# Calculated electron affinity, band gap and ionisation energy of films that contain lead

Calculated values of electron affinity, band gap and ionisation energy are given below for 14 films that contain lead. All calculations used HSE06@PBE and were run in GPAW 26.7.0. The crystal structures were relaxed beforehand with PBE.

| crystal | crystal structure | film | electron affinity (eV) | band gap (eV) | ionisation energy (eV) |
|---|---|---|---|---|---|
| SnPbTe2(110) | P4/mmm | 19.4 Å | 3.424 | 0.977 | 4.40 |
| Si3Pb2C5(100) | C2 | 3.7 Å | 3.448 | 0.956 | 4.40 |
| PbSe(001) | rock salt | 18.6 Å | 3.559 | 1.221 | 4.78 |
| CaPbB4C4(100) | I422 | 10.8 Å | 3.810 | 1.038 | 4.85 |
| PbS(001) | rock salt | 9.0 Å | 3.405 | 1.464 | 4.87 |
| Pb4TeS3(100) | C2/m | 21.3 Å | 4.274 | 1.146 | 5.42 |
| CdPbTeS(11-20) | R3m | 6.4 Å | 3.006 | 2.485 | 5.49 |
| Pb6SeS5(10-10) | P-3m1 | 7.4 Å | 4.002 | 1.549 | 5.55 |
| MgBe2Pb2S5(100) | C2/m | 19.3 Å | 4.756 | 1.019 | 5.77 |
| HfPbS3(010) | Pnma | 3.8 Å | 3.626 | 3.420 | 7.05 |
| PbCO3(001) | Pnma | 17.1 Å | 2.314 | 4.960 | 7.27 |
| PbF2(111) | fluorite | 10.4 Å | 2.262 | 5.636 | 7.90 |
| PbSb2O6(11-20) | P-31m | 5.4 Å | 4.107 | 3.943 | 8.05 |
| PbSbAsO6(11-20) | P312 | 7.8 Å | 4.407 | 3.973 | 8.38 |

The largest band gap belongs to PbF2(111) (5.636 eV) and the smallest to Si3Pb2C5(100) (0.956 eV). Crystals whose ionisation energy is higher mostly show a larger band gap as well. Compare MgBe2Pb2S5(100) with PbS(001): ionisation energy 5.77 eV against 4.87 eV, band gap 1.019 eV against 1.464 eV. Here the higher ionisation energy comes with a smaller band gap, contrary to the tendency.